A table of crystals of the CsCl type with their density of states near the Fermi level, Fermi velocity and maximum zone-centre phonon frequency without LO shift

Below are the density of states near the Fermi level, Fermi velocity and maximum zone-centre phonon frequency without LO shift of 9 crystals of the CsCl type. We calculated them with PBEsol+U, using VASP.

```
crystal	DOS within 0.2 eV of the Fermi level (states/eV per atom)	mean Fermi velocity (×10⁵ m/s)	max. phonon at Γ, no LO shift (cm⁻¹)
TiAl	1.16	2.7	322.87
CdAg	0.25	15.6	138.65
ScAl	0.41	4.5	290.54
MnAl	1.02	2.6	346.63
MgCd	0.34	12.5	184.94
MgSc	1.24	3.1	266.26
GdAg	0.96	4.6	109.67
ScAg	0.84	4.4	167.13
LaAg	1.08	4.6	103.97
```

The maximum zone-centre phonon frequency without LO shift ranges from 103.97 cm⁻¹ for LaAg to 346.63 cm⁻¹ for MnAl. Here maximum zone-centre phonon frequency without LO shift and Fermi velocity mostly move in opposite directions. A higher maximum zone-centre phonon frequency without LO shift usually comes with a lower Fermi velocity. CdAg and LaAg break the pattern. With 138.65 cm⁻¹ against 103.97 cm⁻¹, CdAg has the higher maximum zone-centre phonon frequency without LO shift. Its Fermi velocity of 15.6 ×10⁵ m/s is higher than the 4.6 ×10⁵ m/s of LaAg.